## Band gap and ionisation energy of films with (11-20) faces, calculated

We calculated band gap and ionisation energy for 13 films with (11-20) faces. The runs used PBEsol in VASP. Results are in the table. The crystal structures were relaxed beforehand with r2SCAN.

```
crystal             crystal structure             film  band gap (eV)  ionisation energy (eV)
LiTaO3(11-20)                     R3c           10.4 Å            3.5                   6.840
PbSbAsO6(11-20)                  P312            5.2 Å            3.0                   6.589
CsGeCl3(11-20)                    R3m            3.9 Å            3.4                   5.700
Cd3Hg2Se2S3(11-20)                R3m            8.6 Å            1.1                   5.678
MgO(11-20)                   wurtzite            9.9 Å            3.1                   5.642
MgS2(11-20)                      R-3m           21.9 Å            1.0                   5.095
Si2GeSn(11-20)                   P3m1  6.2 Å, H-capped            1.7                   5.036
AlBPN(11-20)                     P3m1           11.1 Å            1.5                   4.983
CdSiSbN(11-20)                   P3m1            7.8 Å            1.0                   4.865
Ge2SnTe2Se(11-20)                P3m1            8.4 Å            0.7                   4.851
ScInN2(11-20)                    P3m1            5.3 Å            0.9                   4.428
BaCd2P2(11-20)                  P-3m1            8.9 Å            0.7                   3.875
Rb2PtC2(11-20)                  P-3m1            5.5 Å            0.6                   1.212
```

The band gap ranges from 0.6 eV for Rb2PtC2(11-20) to 3.5 eV for LiTaO3(11-20). Sorting by band gap roughly sorts by ionisation energy too. A larger band gap mostly means a higher ionisation energy. The trend fails for Si2GeSn(11-20) and Cd3Hg2Se2S3(11-20). Of the two, Si2GeSn(11-20) has the larger band gap, at 1.7 eV against 1.1 eV. Yet its ionisation energy of 5.036 eV is lower than the 5.678 eV of Cd3Hg2Se2S3(11-20). AlBPN(11-20) and MgS2(11-20) are another exception. AlBPN(11-20) has the larger band gap (1.5 eV against 1.0 eV), but its ionisation energy is lower (4.983 eV against 5.095 eV). Grouped by whether they contain oxygen: mean band gap is 3.2 eV for the 3 that do and 1.3 eV for those that do not.